Effective electron mass, volume per atom and band gap of crystals that contain cadmium

For 13 crystals that contain cadmium, the effective electron mass, volume per atom and band gap were calculated at the r2SCAN level using VASP. The results are collected in the following table.

| crystal | electron mass (mₑ) | volume per atom (Å³) | band gap (eV) |
|---|---|---|---|
| CdPt3O6 (Cmmm) | 2.53 | 11.837 | 0.4 |
| CdSiSb2 (I-42d) | 0.04 | 30.398 | 0.5 |
| ZnCdHgTe3 (Cm) | 0.06 | 32.941 | 0.7 |
| MgZnCd2O4 (Amm2) | 0.20 | 14.656 | 1.0 |
| Cd4Te3Se (P-4m2) | 0.09 | 33.661 | 1.0 |
| K4CdSb2 (R-3m) | 0.25 | 45.003 | 1.2 |
| CdTe (zinc blende) | 0.09 | 35.257 | 1.2 |
| Al4Cd2S7O (R3m) | 0.27 | 18.106 | 1.4 |
| ZnCd5SeS5 (P2) | 0.15 | 24.883 | 1.5 |
| In2CdSe2S2 (C2) | 0.18 | 27.781 | 1.7 |
| ScAlCdTe2S2 (C2) | 0.88 | 30.054 | 2.0 |
| CdAgHCO3 (P-6m2) | 0.38 | 12.141 | 2.3 |
| HfCdMoO6 (P312) | 1.38 | 12.758 | 2.5 |

In general, the larger the volume per atom, the smaller the effective electron mass, although the trend is not strict. An exception: K4CdSb2 has a larger volume per atom than CdSiSb2 (45.003 Å³ and 30.398 Å³), but the effective electron mass of K4CdSb2, 0.25 mₑ, is larger than that of CdSiSb2, 0.04 mₑ.